## Table of density and volume per atom for crystals of space group Cm

This table holds density and volume per atom for 13 crystals of space group Cm. The values come from rev-vdW-DF2 calculations in CP2K. The mean atomic mass is not a calculated result but follows from the formula.

\begin{tabular}{lrrr}
\hline
crystal & mean atomic mass (u) & density (g/cm³) & volume per atom (Å³) \\
\hline
WMoO4 & 57.3 & 8.400 & 11.3 \\
ScSbTe2Se & 100.2 & 5.579 & 29.8 \\
Zr2SeS3 & 59.6 & 4.250 & 23.3 \\
Zr2AlWN4 & 56.2 & 8.358 & 11.2 \\
Ge2BiSbTe5 & 123.8 & 6.247 & 32.9 \\
Hf2Sn2TeS7 & 78.9 & 5.308 & 24.7 \\
Ni7PtSi8 & 51.9 & 6.863 & 12.6 \\
Hf4Te5S3 & 120.7 & 7.133 & 28.1 \\
ReMoSe4 & 99.7 & 7.944 & 20.8 \\
NbSnSe2S2 & 72.3 & 4.864 & 24.7 \\
NbWS4 & 67.5 & 6.047 & 18.5 \\
WSeS & 98.3 & 8.332 & 19.6 \\
GaGe2SbTe5 & 108.3 & 5.995 & 30.0 \\
\hline
\end{tabular}

Crystals with a higher mean atomic mass mostly have a larger volume per atom. One exception: ReMoSe4 has a higher mean atomic mass than NbSnSe2S2 (99.7 u against 72.3 u), while its volume per atom is smaller (20.8 Å³ against 24.7 Å³). Another pair runs against the tendency: WSeS has the higher mean atomic mass (98.3 u, against 59.6 u for Zr2SeS3) but the smaller volume per atom (19.6 Å³, against 23.3 Å³). The 3 crystals that contain antimony have a mean volume per atom of 30.9 Å³, the others one of 19.5 Å³. For ScSbTe2Se and ReMoSe4, the mean atomic mass is close (100.2 u, 99.7 u), while the volume per atom is not (29.8 Å³, 20.8 Å³). The largest volume per atom belongs to Ge2BiSbTe5, the smallest to Zr2AlWN4.